**Calculated work function, density of states near the Fermi level and mean nearest-neighbour distance for films with (111) faces**

For 8 films with (111) faces, we calculated the work function, density of states near the Fermi level and mean nearest-neighbour distance with PBE, using SIESTA. The results are collected in the following table.

```
crystal      crystal structure                     film  work function (eV)  DOS within 0.2 eV of the Fermi level (states/eV per atom)  mean nearest-neighbour distance (Å)
Co3Ru2(111)                  –  10 Å, Ru at the surface               5.070                                                      1.388                                 2.44
Ir(111)                    fcc                    8.9 Å               5.080                                                      1.062                                 2.70
Mg3Sc(111)          Cu3Au type                    7.8 Å               3.030                                                      1.028                                 3.14
Ni2Cu3(111)                  –  10 Å, Ni at the surface               4.830                                                      1.003                                 2.51
NiCu3(111)          Cu3Au type                    8.2 Å               4.719                                                      0.543                                 2.50
NiSi2(111)            fluorite                    9.4 Å               4.431                                                      0.360                                 2.34
Au(111)                    fcc                    9.6 Å               5.204                                                      0.304                                 2.94
Ag(111)                    fcc                   14.4 Å               4.286                                                      0.286                                 2.92
```

The largest work function in the table belongs to Au(111), with 5.204 eV, and the smallest to Mg3Sc(111), with 3.030 eV. If you sort the crystals by work function, the density of states near the Fermi level does not rise or fall in any clear pattern.